Calculated values of shear modulus, elastic constant C12, volume per atom and elastic constant C11 for crystals that contain sulfur

In the following table you will find 9 crystals that contain sulfur together with their shear modulus, elastic constant C12, volume per atom and elastic constant C11. All of these numbers were calculated with PET-OMat-S in UPET.

| crystal | shear modulus (GPa) | C12 (GPa) | volume per atom (Å³) | C11 (GPa) |
|---|---|---|---|---|
| LiCu4S4 (P-3m1) | 15.98 | 70.15 | 16.1 | 124 |
| Cd5Hg3SeS7 (R3m) | 16.95 | 38.41 | 26.9 | 78 |
| ZnSnS2 (R-3m) | 15.46 | 58.27 | 20.6 | 83 |
| MgS (rock salt) | 51.28 | 39.05 | 17.8 | 136 |
| MgHg3SeS3 (R3m) | 16.21 | 39.03 | 26.9 | 72 |
| Be2Cd3S5 (R3m) | 22.47 | 43.37 | 21.2 | 81 |
| Mg3Zn3SeS5 (P3m1) | 23.52 | 45.24 | 22.2 | 93 |
| Ba3SeS2 (P-3m1) | 22.95 | 22.29 | 34.9 | 68 |
| Co2SeS (P-6m2) | 34.04 | 76.44 | 13.7 | 172 |

The volume per atom ranges from 13.7 Å³ for Co2SeS to 34.9 Å³ for Ba3SeS2. As a tendency, the volume per atom falls as the elastic constant C11 rises in this table. Compare MgS with LiCu4S4. Although MgS has the higher elastic constant C11, 136 GPa against 124 GPa, its volume per atom of 17.8 Å³ is larger than that of LiCu4S4, 16.1 Å³.